We calculated the effective electron mass, volume per atom and density of 13 crystals that contain germanium. The method was PBE+D3(BJ). The calculations ran in CP2K.

```
crystal     structure  electron mass (mₑ)  volume per atom (Å³)  density (g/cm³)
CdGeCl6            R3               0.944                 25.20             3.28
SiGeO4             C2               0.648                 15.32             2.98
Si2GeO6          C222               0.552                 14.64             2.83
GeS2           P3_221               0.523                 22.49             3.37
Ge2Se3S            Cm               0.489                 27.74             4.13
GeSn3S8          P2/m               0.471                 21.63             4.38
GeSe2          P3_221               0.448                 26.11             4.89
Ca2GeO4        P2_1/c               0.442                 14.42             3.57
GeO2           P3_221               0.412                 13.72             4.22
Li2CdGeO4        C2/m               0.348                 10.38             5.26
Si2Ge3SnN8         Pm               0.308                 12.35             4.85
Ge3N4          P6_3/m               0.241                 12.64             5.14
GeSnS4         I4_1/a               0.194                 23.62             3.75
```

The density and the effective electron mass tend to move in opposite directions. There may be exceptions. Not every pair follows the trend. For GeSe2, the density is 4.89 g/cm³ and the effective electron mass is 0.448 mₑ. For GeSnS4, they are 3.75 g/cm³ and 0.194 mₑ. So GeSe2 has the higher density but the larger effective electron mass. The effective electron mass ranges from 0.194 mₑ for GeSnS4 to 0.944 mₑ for CdGeCl6.